Elastic constant C13, Debye temperature, density and elastic constant C33 of crystals of space group R-3m that contain oxygen

The table below lists elastic constant C13, Debye temperature, density and elastic constant C33 for 15 crystals of space group R-3m that contain oxygen, calculated with PET-OMAD-S in UPET.

```
crystal     C13 (GPa)  elastic Debye temperature (K)  density (g/cm³)  C33 (GPa)
KTlO2              42                         284.00            7.342      120.1
PdIrO2            189                         307.19           11.043      380.1
InCuO2            102                         319.16            6.396      332.3
GaIn3Cd2O8         98                         338.66            6.854      209.4
V2O3               48                         370.97            2.760       39.6
NaYO2              34                         458.51            4.362      115.3
KYO2               31                         461.93            4.232      140.8
GaInO2             48                         467.93            7.053      356.4
Co4CuPt3O8        171                         475.14           10.582      611.4
KLaO2              22                         476.45            4.850      284.4
CoPdO2            147                         503.42            8.142      590.4
KScO2              40                         586.31            3.588      194.7
NaScO2             34                         655.52            3.574      168.5
LiCoO2             60                         692.36            5.149      238.1
MgGeO2             51                         697.62            4.771      358.4
```

Crystals with a higher density mostly have a higher elastic constant C13 as well. KLaO2 and V2O3 run against this tendency. KLaO2 has the higher density, 4.850 g/cm³ against 2.760 g/cm³, yet its elastic constant C13 is lower: 22 GPa against 48 GPa. The 3 entries that contain cobalt have an average density of 7.958 g/cm³, compared with 5.569 g/cm³ for all other entries.